## Crystals of space group I-4: elastic constant C13, volume per atom and estimated Vickers hardness

For 6 crystals of space group I-4 we calculated the elastic constant C13, volume per atom and estimated Vickers hardness with PBEsol, using GPAW 26.7.0, and collected the results in the table below.

```
crystal	C13 (GPa)	volume per atom (Å³)	estimated Vickers hardness (GPa)
Ga4InAs5	50.18	23.945	5.8
Al4GaAs5	54.03	22.979	6.0
AlGa4As5	52.09	23.019	6.2
Si4Ge5Sn	50.19	22.623	7.7
Si9Sn	58.41	21.255	8.4
Si9Ge	60.73	20.376	9.1
```

- Across the table, a larger volume per atom tends to go with a lower elastic constant C13.
- Al4GaAs5 and Si4Ge5Sn are an example where the tendency fails: the volume per atom of Al4GaAs5 is larger (22.979 Å³ against 22.623 Å³), and still its elastic constant C13, 54.03 GPa, is higher than the 50.19 GPa found for Si4Ge5Sn.
- The 3 crystals that contain silicon have a mean elastic constant C13 of 56.44 GPa. The others have a mean of 52.10 GPa.
- The highest elastic constant C13 here is that of Si9Ge, 60.73 GPa, and the lowest is that of Ga4InAs5, 50.18 GPa.